Selected crystals that contain oxygen: calculated elastic constant C33 and elastic constant C13

The table lists the elastic constant C33 and elastic constant C13 of 12 crystals that contain oxygen, calculated with MACE-MPA-0 in MACE.

```
crystal              C33 (GPa)  C13 (GPa)
Ba4BiPO (I4mm)            64.0         18
Cs2SiSnO4 (P-3m1)        146.6         20
SrPbO3 (P3m1)             97.4         45
Ca4ZnO5 (I4/mmm)         211.8         68
Sr2ZrPbO6 (P4/m)         267.9         81
GaInFe2O6 (P-3m1)        224.4         85
Ba2VSbO6 (P4/mmm)        178.9         89
BaSr2Ta3O9 (P4/mmm)      330.7         97
YGaO3 (R32)              211.8        112
SrNb2SnO6 (P4/mmm)       293.7        119
ZnBe3O4 (I-42m)          236.2        140
AlRuBi2O6 (P4/mmm)       260.1        143
```

Of the crystals listed, AlRuBi2O6 has the highest elastic constant C13 (143 GPa) and Ba4BiPO the lowest (18 GPa). A higher elastic constant C33 mostly goes with a higher elastic constant C13 in these crystals. Counter to this, Sr2ZrPbO6 combines a higher elastic constant C33 than YGaO3 (267.9 GPa against 211.8 GPa) with a lower elastic constant C13 (81 GPa against 112 GPa).